# Computed Debye temperature and formation energy for crystals of two elements

The table brings together 15 crystals of two elements and their Debye temperature and formation energy, every figure the result of a calculation with HSE06, run in the unnamed plane-wave code.

| crystal | structure | elastic Debye temperature (K) | formation energy (eV/atom) |
|---|---|---|---|
| NbO2 | I4_1/a | 602.6 | -2.649 |
| NbO2 | I4_1/amd | 623.8 | -2.547 |
| Al2Ru | Pnma | 534.5 | -0.769 |
| MoP2 | Cmc2_1 | 667.3 | -0.617 |
| TiAl | P4/mmm | 610.4 | -0.452 |
| NiSi2 | fluorite | 468.7 | -0.353 |
| NbGe2 | I4/mmm | 521.0 | -0.321 |
| MoAs | NiAs type | 513.3 | -0.276 |
| RuSn2 | I4/mcm | 342.9 | -0.199 |
| AuSn | NiAs type | 164.4 | -0.135 |
| MoC | NiAs type | 772.7 | 0.017 |
| TaNb | R-3m | 291.5 | 0.055 |
| Zn2Ge | antifluorite | 261.5 | 0.065 |
| In2Co | P4/mmm | 302.7 | 0.196 |
| Au3N | ReO3 type | 184.1 | 0.868 |

No crystal in the table has a formation energy above that of Au3N, which comes to 0.868 eV/atom, and none falls below that of NbO2 (I4_1/a), at -2.649 eV/atom. On the whole, crystals with a higher formation energy have a lower Debye temperature, though the rule is not strict. The comparison of MoC with Al2Ru goes against the trend. With 0.017 eV/atom to -0.769 eV/atom, MoC has the higher formation energy, but with 772.7 K to 534.5 K, its Debye temperature is the higher of the two. A further exception comes from In2Co and AuSn. The formation energy of In2Co is higher, 0.196 eV/atom compared with -0.135 eV/atom, but its Debye temperature of 302.7 K is higher than the 164.4 K found for AuSn. A mean formation energy of -1.365 eV/atom for the 4 crystals that contain niobium compares with -0.150 eV/atom for all the others.